For 8 crystals of space group Cmmm that contain oxygen we calculated the density of states near the Fermi level and net spin moment per atom with LDA in SIESTA 5.4.2, and the table collects those values. The mean atomic mass isn't something we calculated. It follows directly from the formula.

```
crystal  DOS within 0.2 eV of the Fermi level (states/eV per atom)  mean atomic mass (u)  net moment per atom (μB)
Ni2PbO3                                                      0.817                    62                     0.000
NbCrO4                                                       0.247                    35                     0.487
CoPt3O6                                                      0.384                    74                     0.288
VPO4                                                         0.376                    24                     0.214
NbVO4                                                        0.589                    35                     0.282
TiVO4                                                        0.467                    27                     0.160
TiRuO4                                                       0.651                    35                     0.124
VFeO4                                                        0.723                    28                     0.253
```

For net spin moment per atom, the two ends are NbCrO4 at 0.487 μB and Ni2PbO3 at 0.000 μB. There's a tendency here in the other direction. Where the density of states near the Fermi level is higher, the net spin moment per atom is usually smaller. If you compare NbVO4 with VPO4, it goes against the trend. NbVO4 has the higher density of states near the Fermi level (0.589 states/eV per atom against 0.376 states/eV per atom), and still its net spin moment per atom (0.282 μB) is larger than that of VPO4 (0.214 μB).